The following table holds 7 crystals of space group Fm-3m. For each of them the density, volume per atom and minimum direct gap were calculated with TM, and the program used was VASP.

```
crystal     density (g/cm³)  volume per atom (Å³)  minimum direct gap (eV)
Rb2SnCl6                3.4                  27.5                     2.66
Cs2AgBiBr6              5.0                  35.4                     2.49
Ba2TaAlO6               7.6                  12.7                     3.63
Ba2ZrTiS6               4.3                  23.5                     0.15
Rb2SeCl6                3.2                  26.8                     2.66
Ba2ZrTiO6               6.1                  13.8                     2.46
Ba2ScTaO6               7.1                  14.0                     3.19
```

The volume per atom is largest for Cs2AgBiBr6, at 35.4 Å³, and smallest for Ba2TaAlO6, at 12.7 Å³. In most of the table, the density falls as the volume per atom rises, so that a larger volume per atom tends to come with a lower density. One exception: Cs2AgBiBr6 has a larger volume per atom than Rb2SeCl6 (35.4 Å³ against 26.8 Å³), while its density is higher (5.0 g/cm³ against 3.2 g/cm³). Density is mean atomic mass over volume per atom. In Cs2AgBiBr6 the atoms occupy more room than in Rb2SeCl6, but they are heavier on average, 106.2 u versus 51.4 u, and that is what makes Cs2AgBiBr6 the denser crystal. The mean volume per atom is 13.5 Å³ for the 3 crystals that contain oxygen and 28.3 Å³ for all the others.

Calculations of this kind do not tell us whether all of these crystals can actually be made. Some of them exist only on paper.